Calculation setup: PBEsol, code VASP. The table gives maximum gap near the Fermi level and substitution energy for 9 fluorine-doped crystals.

```
crystal     crystal structure                                                            defect  max. gap near the Fermi level (eV)  substitution energy (eV)
SiO2                 P4_2/mnm                                         F-doped, cell of 24 atoms                                 4.2                     4.553
Sr2PdO3                  Immm                                         F-doped, cell of 30 atoms                                 0.2                    -1.097
W3MoO12                  Amm2                                         F-doped, cell of 32 atoms                                 0.4                    -1.187
YScO3                     R32                                         F-doped, cell of 30 atoms                                 4.2                     1.399
ZrO2                 P4_2/nmc                                         F-doped, cell of 24 atoms                                 3.9                     1.624
ThO2                   I4/mmm  F-doped, −2% biaxial strain in the (001) plane, cell of 24 atoms                                 4.2                     1.702
Ba3HfTi2O9               Cmm2                                         F-doped, cell of 30 atoms                                 2.3                     0.387
La5YO9                     Cm                                         F-doped, cell of 30 atoms                                 3.3                     0.774
Si3GeO8                  Cmmm                                         F-doped, cell of 48 atoms                                 3.2                     2.941
```

Crystals with a larger maximum gap near the Fermi level tend to have a higher substitution energy as well, though not without exceptions. F-doped YScO3 goes against this: its maximum gap near the Fermi level is larger than that of F-doped Si3GeO8 (4.2 eV against 3.2 eV), yet its substitution energy is lower (1.399 eV against 2.941 eV). For the defects: neutral charge state, with the pure elements as the reservoir for exchanged atoms.